I computed the Poisson's ratio and density of states near the Fermi level of 6 crystals that contain copper at the PBE level with VASP, and the table below summarizes the values.

| crystal | Poisson's ratio | DOS within 0.2 eV of the Fermi level (states/eV per atom) |
|---|---|---|
| CdCu (CsCl type) | 0.3650 | 0.3 |
| Al2CuAg (R3m) | 0.3218 | 0.3 |
| AlNiCu2 (F-43m) | 0.3854 | 0.4 |
| Cu3Pt (Cu3Au type) | 0.3503 | 0.4 |
| Ni2CuSb (Heusler) | 0.4134 | 0.5 |
| Zr2CuOs (P4/mmm) | 0.3318 | 0.8 |

The densities of states near the Fermi level show no clear dependence on the Poisson's ratios in this table.